# Computed Poisson's ratio, shear modulus and formation energy for a set of crystals that contain silicon

The table below gives the Poisson's ratio, shear modulus and formation energy for 9 crystals that contain silicon. All values were obtained from PET-OMat-S calculations carried out in UPET.

| crystal | Poisson's ratio | shear modulus (GPa) | formation energy (eV/atom) |
|---|---|---|---|
| Mg8SiGe3 (Pm-3m) | 0.2095 | 40 | −0.240 |
| Hf3TaSiGe (Aem2) | 0.2284 | 98 | −0.618 |
| Mg3ZnSi2 (Pn-3m) | 0.2297 | 38 | −0.073 |
| Ga2SiSe (I-42d) | 0.2407 | 35 | −0.250 |
| Co3IrSi4 (Pm) | 0.2888 | 94 | −0.551 |
| NiIrSi2 (Pmm2) | 0.3143 | 85 | −0.502 |
| TaSi2C3 (I-4m2) | 0.3295 | 76 | 0.029 |
| TaRu3Si2 (P4/mmm) | 0.3318 | 91 | −0.542 |
| Pd4SiGe3 (Pm) | 0.3449 | 44 | −0.464 |

- In general, the formation energy decreases as the shear modulus increases, so that a higher shear modulus mostly goes with a lower formation energy.
- Comparing TaSi2C3 and Ga2SiSe shows a deviation from this behaviour, since TaSi2C3 combines a higher shear modulus (76 GPa against 35 GPa) with a formation energy that is higher (0.029 eV/atom against −0.250 eV/atom).
- Values of the formation energy span the interval between −0.618 eV/atom, found for Hf3TaSiGe, and 0.029 eV/atom, found for TaSi2C3.